### Films that contain manganese and their computed work function, maximum atomic spin moment and density of states near the Fermi level

We computed work function, maximum atomic spin moment and density of states near the Fermi level with r2SCAN in VASP 6.6.1 for 17 films that contain manganese, and the table gives the results. The geometries come from an earlier relaxation with PBE.

| crystal | crystal structure | film | work function (eV) | max. spin moment of an atom (μB) | DOS within 0.2 eV of the Fermi level (states/eV per atom) |
|---|---|---|---|---|---|
| Mg2MnAu(0001) | – | 8 Å, Mn at the surface | 3.671 | 4.32 | 0.4 |
| MnPtSb(110) | half-Heusler | 11.0 Å | 4.654 | 4.22 | 0.4 |
| MnCoPd2(110) | Pmmm | 6.7 Å | 4.568 | 4.22 | 0.6 |
| MnFeNi2(100) | I-4m2 | 3.6 Å | 4.006 | 4.13 | 0.9 |
| MnNiAs(110) | half-Heusler | 6.0 Å | 4.486 | 4.09 | 0.4 |
| MnNi(110) | CsCl type | 6.2 Å | 4.480 | 3.99 | 0.5 |
| MnFe2Co(110) | P4mm | 4.0 Å | 4.274 | 3.95 | 0.7 |
| MnCo3(110) | Pmmm | 8.1 Å | 4.627 | 3.88 | 0.8 |
| CaMnBi2(100) | P4/nmm | 9.1 Å | 3.805 | 3.86 | 0.5 |
| MnGaGe(100) | P4/nmm | 3.9 Å | 4.374 | 3.85 | 0.5 |
| Mn3Sn(0001) | P6_3/mmc | 4.3 Å | 4.216 | 3.77 | 0.8 |
| LaMnSi2(001) | Cmcm | 4.0 Å | 3.390 | 3.73 | 0.5 |
| MnGa(110) | P4/mmm | 11.5 Å | 4.502 | 3.69 | 0.5 |
| MnGe(001) | P2_13 | 7.1 Å | 4.378 | 3.58 | 0.6 |
| NbMnP(010) | Pnma | 5.4 Å | 4.324 | 3.49 | 0.7 |
| YMnAs2(100) | P4/nmm | 7.7 Å | 4.000 | 3.24 | 0.5 |
| Mn3Al5Fe2Ge5(100) | – | 10 Å, Fe at the surface | 4.533 | 2.88 | 0.4 |

Knowing the maximum atomic spin moment of a crystal here tells you little about its work function.